Calculations with PET-OMAD-S in UPET supplied the mean nearest-neighbour distance, maximum zone-centre phonon frequency without LO shift and minimum optical phonon frequency for the 18 crystals of space group P2/m listed here.

| crystal | mean nearest-neighbour distance (Å) | max. phonon at Γ, no LO shift (cm⁻¹) | min. optical phonon at Γ (cm⁻¹) |
|---|---|---|---|
| Ti7MoN8 | 2.0921 | 624 | -174.02 |
| MgScTe2I | 2.8658 | 226 | -133.15 |
| Al2CuAg | 2.6684 | 364 | 71.94 |
| W3MoSi8 | 2.5912 | 422 | 144.15 |
| LuScIn2N4 | 2.2850 | 581 | 117.10 |
| BaNaSi4 | 2.6256 | 455 | 92.18 |
| Y6ScAlN8 | 2.3370 | 605 | -55.42 |
| HfPd2PtGe2 | 2.6306 | 222 | 38.38 |
| YAlIn2N4 | 2.2062 | 627 | -110.77 |
| TaNbN2 | 2.1551 | 631 | -210.96 |
| Nb7V | 2.7490 | 198 | 67.94 |
| Cu5Pt | 2.5104 | 260 | 74.87 |
| Mg2ZnCu3S6 | 2.3895 | 341 | -25.61 |
| Si5Pb | 2.4019 | 479 | 33.47 |
| ScAlIn2N4 | 2.1787 | 621 | 122.36 |
| Sc2AlInN4 | 2.1753 | 671 | 154.16 |
| Zr4Si3Ge | 2.7288 | 358 | -108.39 |
| Y2AlGaN4 | 2.2045 | 605 | 69.34 |

No consistent connection between mean nearest-neighbour distance and minimum optical phonon frequency can be read from these values.

A negative entry among the phonon frequencies above should be read as an imaginary frequency. Such a frequency shows that the crystal is not stable in the arrangement considered here.